Computed transverse speed of sound and bulk modulus of selected crystals of space group P3m1

Below are the transverse speed of sound and bulk modulus of 9 crystals of space group P3m1, each obtained from a PET-OMAD-S+D3(BJ) calculation in UPET 0.3.1.

| crystal | transverse speed of sound (km/s) | bulk modulus (GPa) |
|---|---|---|
| TiSi3C4 | 5.636 | 201.5 |
| YScGaN3 | 3.828 | 194.6 |
| Ga3AlN4 | 4.327 | 192.8 |
| Ga5In3N8 | 3.302 | 162.3 |
| Al2AsP | 3.460 | 82.9 |
| Ga2AsP | 2.880 | 77.7 |
| Al3SbP2 | 3.166 | 73.0 |
| In2AsP | 2.243 | 64.1 |
| Mg3Te2Se | 1.574 | 40.7 |

In most cases, the bulk modulus is higher where the transverse speed of sound is higher. Ga3AlN4 runs against this: its transverse speed of sound is higher than that of YScGaN3 (4.327 km/s against 3.828 km/s), yet its bulk modulus is lower (192.8 GPa against 194.6 GPa).